GPAW calculations with PBE0@PBE supplied the ionisation energy and band gap of the 18 films with (100) faces tabulated below. Relaxed structures served as input, obtained beforehand with r2SCAN.

```
crystal         crystal structure             film  ionisation energy (eV)  band gap (eV)
Al2GaInN4(100)                I-4            4.5 Å                    5.48          2.503
SiGe(100)                    Ama2  3.9 Å, H-capped                    5.72          3.485
Li2CN2(100)                I4/mmm            3.7 Å                    6.08          5.184
InI(100)                     Cmcm            4.7 Å                    6.14          3.364
Al2BAsP2(100)                Imm2            5.5 Å                    6.16          1.586
K2HBrO(100)                P2_1/m           12.6 Å                    6.23          5.670
Ag3PS4(100)                Pmn2_1            3.8 Å                    6.41          3.483
CsCSN(100)                   Pnma           11.9 Å                    6.65          5.871
BPS4(100)                     I-4            5.3 Å                    6.82          4.097
BaZrO3(100)                I4/mcm            9.0 Å                    7.42          5.999
BaClF(100)                 P4/nmm            8.7 Å                    7.71          7.017
P3N5(100)                    Imm2            5.2 Å                    7.97          3.868
HfNbNO3(100)                 P2_1           14.9 Å                    8.23          4.804
CaSO4(100)                   Cmcm            7.0 Å                    9.17          8.233
HfO2(100)                  rutile           12.0 Å                    9.32          6.739
MgSb2O6(100)             P4_2/mnm            4.7 Å                    9.77          4.215
SiGeO4(100)                  Cmmm           12.3 Å                    9.83          5.695
KHF2(100)                  I4/mcm            5.6 Å                   10.67          9.815
```

A larger band gap goes, on the whole, with a higher ionisation energy. BaZrO3(100) runs against this tendency: its band gap of 5.999 eV is larger than that of MgSb2O6(100) (4.215 eV), yet its ionisation energy, 7.42 eV, is lower than the 9.77 eV of MgSb2O6(100). In this set the ionisation energy is highest for KHF2(100) (10.67 eV) and lowest for Al2GaInN4(100) (5.48 eV). Similar band gap does not imply similar ionisation energy: K2HBrO(100) (5.670 eV, 6.23 eV) and SiGeO4(100) (5.695 eV, 9.83 eV) show this.